For 11 crystals of four elements, the density and volume per atom were calculated with PBE using CP2K, and the results are collected in the table below. Unlike the other columns, the mean atomic mass requires no calculation, as it is fixed by the formula.

```
crystal       structure  density (g/cm³)  mean atomic mass (u)  volume per atom (Å³)
Re6GePbC2        P4/mmm             16.7                 142.1                14.142
HfTiTa2N4          Pmm2             12.6                  80.5                10.623
CrW2B2C            Amm2             12.2                  75.6                10.244
Al3Ga2Sb2As3         Cm              4.4                  68.9                26.283
NbGaPb2O6          Amm2              8.3                  67.3                13.442
BaSr2Hf3O9       P4/mmm              7.7                  66.1                14.296
BaCaHf2O6        P4/mmm              7.4                  63.0                14.197
Ba2ZrSnO6        P4/mmm              6.4                  58.1                15.168
Ge2SnS4O2            P1              3.4                  47.1                22.826
Zr4SN4O              Cm              4.5                  46.9                17.163
V2ZnCdO7             C2              4.3                  35.6                13.628
```

The volume per atom ranges from 10.244 Å³ for CrW2B2C to 26.283 Å³ for Al3Ga2Sb2As3. There is a broad tendency for a larger volume per atom to go with a lower density. The tendency does not hold for BaSr2Hf3O9 and V2ZnCdO7. The volume per atom is 14.296 Å³ for BaSr2Hf3O9 and 13.628 Å³ for V2ZnCdO7, while the density is 7.7 g/cm³ and 4.3 g/cm³ respectively, so the density of BaSr2Hf3O9 is higher. V2ZnCdO7 packs its atoms more tightly, yet BaSr2Hf3O9 is the denser crystal. This comes from the heavier atoms of BaSr2Hf3O9, which average 66.1 u against 35.6 u. Another such case is Re6GePbC2. Its volume per atom is larger than that of CrW2B2C (14.142 Å³ and 10.244 Å³ respectively), yet its density is higher (16.7 g/cm³ as opposed to 12.2 g/cm³). The larger volume per atom of Re6GePbC2 is outweighed by its heavier atoms: the mean atomic mass is 142.1 u for Re6GePbC2 and 75.6 u for CrW2B2C. This is why Re6GePbC2 is denser than CrW2B2C. Although the volume per atom of Re6GePbC2 (14.142 Å³) is close to that of BaCaHf2O6 (14.197 Å³), their density differs markedly: 16.7 g/cm³ against 7.4 g/cm³.